Arsenic-doped crystals: change in volume per atom, distance to the site's neighbours, substitution energy and maximum gap near the Fermi level

GPAW 26.7.0 was used with PBE+D3(BJ) to calculate change in volume per atom, distance to the site's neighbours, substitution energy and maximum gap near the Fermi level. The calculations cover 16 arsenic-doped crystals. The table below gives the results.

| crystal | crystal structure | defect | change in volume (%) | mean distance to neighbours (Å) | substitution energy (eV) | max. gap near the Fermi level (eV) |
|---|---|---|---|---|---|---|
| Ga2CS | R3m | As-doped, cell of 28 atoms | 0.80 | 2.4103 | 1.839 | 1.131 |
| GaP | zinc blende | As-doped, cell of 32 atoms | 0.71 | 2.4429 | 0.214 | 1.605 |
| AlGa3P4 | P-4m2 | As-doped, cell of 32 atoms | 0.71 | 2.4382 | 0.226 | 1.579 |
| WSeS | P3m1 | As-doped, cell of 36 atoms | -0.11 | 2.5452 | 2.000 | 0.420 |
| Mo2SeS3 | P3m1 | As-doped, cell of 24 atoms | -0.43 | 2.5293 | 1.854 | 0.503 |
| MoS2 | P6_3/mmc | As-doped, cell of 24 atoms | -0.45 | 2.5253 | 1.964 | 0.488 |
| W3MoSe4S4 | P-6m2 | As-doped, cell of 36 atoms | -0.53 | 2.5353 | 1.528 | 0.604 |
| WMoSeS3 | P3m1 | As-doped, cell of 36 atoms | -0.60 | 2.5429 | 1.497 | 0.461 |
| ZrHfS4 | P-3m1 | As-doped, +1.5% biaxial strain in the (0001) plane, cell of 24 atoms | -0.77 | 2.6913 | 2.857 | 0.240 |
| GaInSeS | R3m | As-doped, cell of 28 atoms | -0.78 | 2.4498 | 1.450 | 0.582 |
| WSe2 | P6_3/mmc | As-doped, cell of 24 atoms | -0.88 | 2.5287 | 1.517 | 0.626 |
| W2Mo2Se7S | Pm | As-doped, cell of 24 atoms | -1.02 | 2.5185 | 1.449 | 0.515 |
| W4Te3Se5 | P3m1 | As-doped, cell of 36 atoms | -1.14 | 2.5509 | 0.629 | 0.229 |
| GaSe | R3m | As-doped, cell of 28 atoms | -1.15 | 2.4386 | 1.411 | 0.456 |
| WTeSe | P6_3mc | As-doped, cell of 24 atoms | -1.67 | 2.5550 | 0.625 | 0.550 |
| Mo2TeS3 | P3m1 | As-doped, cell of 24 atoms | -1.80 | 2.5796 | 0.413 | 0.233 |

Of all crystals in the table, As-doped GaP has the largest maximum gap near the Fermi level, with 1.605 eV. As-doped W4Te3Se5 has the smallest, with 0.229 eV. The maximum gap near the Fermi level and the distance to the site's neighbours mostly move in opposite directions. Where the maximum gap near the Fermi level is larger, the distance to the site's neighbours is usually smaller. The tendency does not hold for every pair. For As-doped W3MoSe4S4, the maximum gap near the Fermi level is larger than for As-doped GaSe (0.604 eV and 0.456 eV), but the distance to the site's neighbours is larger (2.5353 Å and 2.4386 Å). Of the crystals in the table, 5 contain gallium. Their mean maximum gap near the Fermi level is 1.071 eV. For the rest the mean is 0.443 eV.

The defects considered here are neutral. Atoms removed or added are exchanged with the pure elements.